Below are work function and density of states near the Fermi level of 10 films that contain yttrium. All values were calculated in VASP 6.6.1 with PBEsol.

```
crystal             crystal structure                     film  work function (eV)  DOS within 0.2 eV of the Fermi level (states/eV per atom)
GdY2P3(001)                         –    8 Å, Y at the surface               3.901                                                        0.1
YP(001)                     rock salt                   11.2 Å               4.056                                                        0.1
Y3Ga3Au2Pt4(10-10)                  –  11 Å, Au at the surface               3.737                                                        0.6
Y2SeC(11-20)                     R-3m                    5.6 Å               3.104                                                        0.6
YCdPt(110)                          –   8 Å, Cd at the surface               3.889                                                        0.6
LaYAu2(110)                         –   10 Å, Y at the surface               3.323                                                        0.8
Y4CrNi3(001)                        –  11 Å, Cr at the surface               3.283                                                        0.9
YHg(110)                    CsCl type                   10.4 Å               3.617                                                        1.3
Li3Y2(11-20)                        –    8 Å, Y at the surface               3.123                                                        1.5
AcLaY2(111)                         –    9 Å, Y at the surface               3.253                                                        2.1
```

A higher density of states near the Fermi level tends to go with a smaller work function, with some exceptions. Compared with Y2SeC(11-20), YHg(110) has the higher density of states near the Fermi level (1.3 states/eV per atom against 0.6 states/eV per atom), yet its work function of 3.617 eV is larger than the 3.104 eV of Y2SeC(11-20).